# Summary of band gaps for crystals that contain tungsten

This memo collects calculated band gaps for 10 crystals that contain tungsten. The calculations were run with rSCAN in GPAW. All calculations used structures that had been relaxed beforehand with rev-vdW-DF2. No calculation was needed for the mean atomic mass, since it follows from the formula. The calculations do not establish that every crystal here can be made, and a few exist only on paper.

| crystal | mean atomic mass (u) | band gap (eV) |
|---|---|---|
| W2TeSe3 (P3m1) | 122 | 0.96 |
| WSnTe2S2 (P-6m2) | 104 | 0.00 |
| ReWTe4 (P-6m2) | 147 | 0.00 |
| ZrHfWSe6 (P3m1) | 103 | 0.00 |
| W4Te5Se3 (P3m1) | 134 | 0.34 |
| WMo3Te8 (Pmm2) | 124 | 0.84 |
| WMoTe4 (Pmma) | 132 | 0.87 |
| ZrW3Te4Se4 (P3m1) | 122 | 0.00 |
| WAsBr (P-6m2) | 113 | 0.00 |
| WMoS4 (P-6m2) | 68 | 1.01 |

In this table, the band gap and the mean atomic mass show no clear relation to each other. Splitting the table by whether the crystals contain molybdenum gives 3 crystals with a mean band gap of 0.91 eV, and a mean of 0.19 eV for the rest.